Work function and density of states near the Fermi level across films with (10-10) faces

Here are work function and density of states near the Fermi level for 6 films with (10-10) faces. None of these are measured. They were calculated with rev-vdW-DF2 in CP2K. The structures used here come from an earlier relaxation with r2SCAN.

```
crystal         crystal structure    film  work function (eV)  DOS within 0.2 eV of the Fermi level (states/eV per atom)
Hf(10-10)                     hcp  21.9 Å                 4.1                                                        1.0
CoS(10-10)              NiAs type  11.4 Å                 5.3                                                        0.9
BaAu5(10-10)               P6/mmm   8.0 Å                 4.7                                                        0.7
ScAgGe(10-10)               P-62m  15.7 Å                 4.4                                                        0.4
HfN(10-10)              NiAs type   8.1 Å                 3.8                                                        0.3
Ta5NbN6(10-10)              P-62m  13.5 Å                 4.9                                                        0.3
```

There is no clear link between density of states near the Fermi level and work function in these data.